### A table of point defects in crystals that contain lead with their maximum gap near the Fermi level, maximum shift of a host atom and outward shift of the neighbours

In this exercise we look at 11 point defects in crystals that contain lead. For each one, the maximum gap near the Fermi level, maximum shift of a host atom and outward shift of the neighbours were calculated with PBE, using GPAW.

| crystal | crystal structure | defect | max. gap near the Fermi level (eV) | max. shift of a host atom (Å) | mean outward shift of neighbours (Å) |
|---|---|---|---|---|---|
| MgPb2SeS2 | Immm | Mg vacancy, cell of 29 atoms | 0.8 | 0.324 | 0.29 |
| Ti2SnPb3O9 | Pm | Pb vacancy (site 3 of 3), cell of 29 atoms | 1.4 | 0.566 | 0.22 |
| Sn2Pb3SeS4 | Cm | Pb vacancy (site 3 of 3), cell of 29 atoms | 0.4 | 0.262 | 0.17 |
| PbSnS2 | R-3m | Sn vacancy, cell of 27 atoms | 0.3 | 0.202 | 0.16 |
| SnPbTeSe | R3m | Pb vacancy, cell of 27 atoms | 0.5 | 0.224 | 0.11 |
| Li4PbSe2I2 | P4/mmm | Pb-on-I antisite (8-fold site), cell of 36 atoms | 0.2 | 0.057 | 0.06 |
| CaPbB4C4 | I422 | Pb-on-Ca antisite, cell of 40 atoms | 0.3 | 0.079 | 0.05 |
| Pb3Te2Se | P-3m1 | Pb vacancy (next to 3 Se and 3 Te), cell of 23 atoms | 0.7 | 0.210 | 0.05 |
| Pb2SeS | R-3m | S-on-Pb antisite, cell of 28 atoms | 0.3 | 0.446 | 0.01 |
| BaSn2PbF8 | – | F vacancy (site 3 of 4), sheet, cell of 23 atoms | 2.5 | 0.561 | -0.02 |
| BaPbSeS | R3m | Se vacancy, cell of 27 atoms | 1.1 | 0.374 | -0.09 |

- Now compare maximum gap near the Fermi level with maximum shift of a host atom. On the whole, the crystals with a larger maximum gap near the Fermi level are also the ones whose maximum shift of a host atom is larger.
- Compare the Pb vacancy in Pb3Te2Se and the S-on-Pb antisite in Pb2SeS. The Pb vacancy in Pb3Te2Se has the larger maximum gap near the Fermi level, 0.7 eV against 0.3 eV. But its maximum shift of a host atom, 0.210 Å, is smaller than the 0.446 Å of the S-on-Pb antisite in Pb2SeS.
- The maximum shift of a host atom ranges from 0.057 Å for the Pb-on-I antisite in Li4PbSe2I2 up to 0.566 Å for the Pb vacancy in Ti2SnPb3O9.